### Crystals of four elements, calculated formation energy, minimum direct gap and effective hole mass

Logged here are 13 crystals of four elements with their formation energy, minimum direct gap and effective hole mass, computed at the HSE06 level using VASP. Mean atomic masses are worked out from the formulae alone and are not part of the computed results.

```
crystal	structure	formation energy (eV/atom)	mean atomic mass (u)	minimum direct gap (eV)	hole mass (mₑ)
MgAlNO	Pmc2_1	-2.08	20	4.65	1.388
ZnAl4As4Se	R3m	-0.68	55	2.46	0.330
AlCd2AgTe4	I-42m	-0.54	109	1.76	0.350
Mg2ScCuS4	I-42m	-1.43	36	3.46	1.626
ZnAlPS	R3m	-0.84	39	3.09	0.371
Mg2AlCuS4	I-42m	-1.25	33	3.52	1.399
La2MgTiO6	R-3	-3.45	45	5.08	1.046
TaCuAg2Te4	P-42m	-0.37	121	2.30	0.629
LiAlCd2Te4	I-42m	-0.72	96	2.39	0.348
CaAlAsO	P6_3mc	-1.99	39	3.21	0.325
CsRbPb2Br6	P4/mmm	-1.42	111	2.30	0.172
MgVPO6	Cm	-2.45	22	3.98	5.404
AlHgSbSe	R3m	-0.39	107	0.53	0.161
```

The effective hole mass is largest for MgVPO6 (5.404 mₑ) and smallest for AlHgSbSe (0.161 mₑ). Taken across the table, the crystals with the larger effective hole mass mostly show the larger minimum direct gap too.

It does not hold for TaCuAg2Te4 against CaAlAsO: effective hole mass 0.629 mₑ against 0.325 mₑ, but minimum direct gap 2.30 eV against 3.21 eV, so the minimum direct gap of TaCuAg2Te4 is smaller. The 5 crystals that contain magnesium have a mean effective hole mass of 2.173 mₑ, against 0.336 mₑ for the others.